The elastic constant C13, elastic constant C11 and lattice parameter a of crystals of space group P3m1 that contain sulfur

Calculations with PET-MAD-S 1.6+D3(BJ) in UPET 0.3.1 have given us the elastic constant C13, elastic constant C11 and lattice parameter a of 7 crystals of space group P3m1 that contain sulfur, which are set out in the table below.

```
crystal     C13 (GPa)  C11 (GPa)  a (Å)
SiSeS            7.00     174.29   3.39
ZrHf2Se3S3       8.98     125.96   3.71
Zr2HfSe3S3      10.46     127.09   3.72
HfSnSe3S        11.05     117.75   3.76
Mg3Se2S         33.38      82.21   4.11
Mg3CdSeS3       40.04      83.74   4.08
MgZn3S4         45.37     113.28   3.83
```

Of all the entries, Mg3Se2S shows the largest lattice parameter a, namely 4.11 Å, and SiSeS the smallest, namely 3.39 Å. As the elastic constant C11 becomes higher, the lattice parameter a generally becomes smaller, though a few crystals may depart from this pattern. Against this trend, Zr2HfSe3S3 combines a higher elastic constant C11 than ZrHf2Se3S3 (127.09 GPa versus 125.96 GPa) with a lattice parameter a that is larger (3.72 Å versus 3.71 Å). The 3 crystals that contain magnesium have a mean lattice parameter a of 4.01 Å, against 3.65 Å for the remaining ones.